The table lists the lattice parameter a and lattice parameter b of 6 crystals of space group P1 that contain germanium, all calculated with AM05 in SIESTA.

```
crystal    a (Å)  b (Å)
Si5GeSn2   7.059  8.153
SiGe       5.753  5.896
Si10Ge5Sn  6.860  7.921
Li4SiGeS6  6.353  6.568
Cu4SiGeS6  6.352  6.378
Ag4SiGeS6  6.569  6.639
```

The lattice parameter a ranges from 5.753 Å for SiGe to 7.059 Å for Si5GeSn2. Every crystal takes the same place in the ranking by lattice parameter b as in the ranking by lattice parameter a.